**Table of maximum zone-centre phonon frequency without LO shift, bulk modulus, band gap and elastic constant C13 for crystals of space group P3m1**

The table below covers 6 crystals of space group P3m1. Its columns give the maximum zone-centre phonon frequency without LO shift, bulk modulus, band gap and elastic constant C13. None of these values was measured. They come from LDA calculations in SIESTA.

```
crystal,"max. phonon at Γ, no LO shift (cm⁻¹)",bulk modulus (GPa),band gap (eV),C13 (GPa)
MgHg2AsP,210.26,71.22,0.0,48.02
GeTeSe,225.40,48.88,0.0,34.94
MgHg2S3,355.72,63.50,0.3,47.20
Al4Se3S,477.98,33.53,1.0,11.74
InAgAu3,183.72,128.91,0.0,97.57
Li4I3Cl,383.41,16.71,4.2,11.89
```

Compare the elastic constant C13 with the maximum zone-centre phonon frequency without LO shift. On the whole, a higher elastic constant C13 comes with a lower maximum zone-centre phonon frequency without LO shift. Compare MgHg2S3 with GeTeSe. The elastic constant C13 is 47.20 GPa for MgHg2S3 and 34.94 GPa for GeTeSe. By the tendency, you would expect the opposite of what we find: the maximum zone-centre phonon frequency without LO shift of MgHg2S3 is higher, 355.72 cm⁻¹ against 225.40 cm⁻¹. The maximum zone-centre phonon frequency without LO shift spans a range from 183.72 cm⁻¹ for InAgAu3 to 477.98 cm⁻¹ for Al4Se3S.